This page collects calculated density and mean nearest-neighbour distance for 12 crystals of space group P4/mmm that contain oxygen. The calculations were carried out in CP2K 2026.2 at the LDA level. Volumes calculated with LDA are usually slightly smaller than measured, which makes the densities slightly too high.

| crystal | density (g/cm³) | mean nearest-neighbour distance (Å) |
|---|---|---|
| MgO | 2.2 | 1.979 |
| Ca2TiVO6 | 4.3 | 2.031 |
| Mg3ZnO4 | 4.5 | 2.094 |
| KLaTi2O6 | 5.3 | 2.083 |
| MgZnO2 | 5.4 | 2.110 |
| LaScAl2O6 | 5.7 | 1.960 |
| TiSn3O6 | 6.8 | 2.101 |
| LaYGa2O6 | 7.0 | 2.058 |
| GaAgO2 | 7.1 | 2.048 |
| Zr2CO | 7.3 | 2.278 |
| InAgO2 | 7.7 | 2.197 |
| YBi2ClO4 | 7.9 | 2.372 |

When the crystals are compared by density, those with the higher values are mostly found to have a larger mean nearest-neighbour distance too. This does not hold for every pair. GaAgO2 has a higher density than MgZnO2 (7.1 g/cm³ against 5.4 g/cm³), but a smaller mean nearest-neighbour distance (2.048 Å against 2.110 Å). For LaScAl2O6 and Mg3ZnO4, too, the tendency does not hold. The density of LaScAl2O6 is higher (5.7 g/cm³ against 4.5 g/cm³), but a mean nearest-neighbour distance of 1.960 Å is calculated for LaScAl2O6, which is smaller than the 2.094 Å obtained for Mg3ZnO4. For YBi2ClO4, a mean nearest-neighbour distance of 2.372 Å is calculated, which is the largest in the table. The smallest mean nearest-neighbour distance is that of LaScAl2O6, 1.960 Å.